Here we compare 11 crystals that contain manganese by their maximum atomic spin moment and effective electron mass. The values are not measured but calculated, with PBEsol in CP2K.

```
crystal      structure  max. spin moment of an atom (μB)  electron mass (mₑ)
MnGa2O4         spinel                             4.739                0.25
MnCdAu2Cl6          R3                             4.778                0.37
Rb2MnF4         I4/mmm                             4.845                0.47
MnCdCu2Cl6          R3                             4.787                0.49
La2Ti3MnO10      I-4m2                             4.737                0.55
MgMnSeS            R3m                             4.687                0.61
SrMnSeO6          P312                             2.734                0.72
Li2MnSnS4           Pc                             4.582                0.90
Na2MnF6          Fm-3m                             2.828                1.88
K2MnF6           Fm-3m                             2.832                2.49
Rb2MnF6          Fm-3m                             2.833                2.98
```

Crystals with a larger maximum atomic spin moment mostly have a smaller effective electron mass. The tendency has exceptions. One is Rb2MnF6, which has a larger maximum atomic spin moment than SrMnSeO6 (2.833 μB against 2.734 μB) but an effective electron mass of 2.98 mₑ, larger than the 0.72 mₑ of SrMnSeO6. Averaged over the 4 crystals that contain fluorine, the maximum atomic spin moment is 3.334 μB. Over the remaining crystals it is 4.435 μB.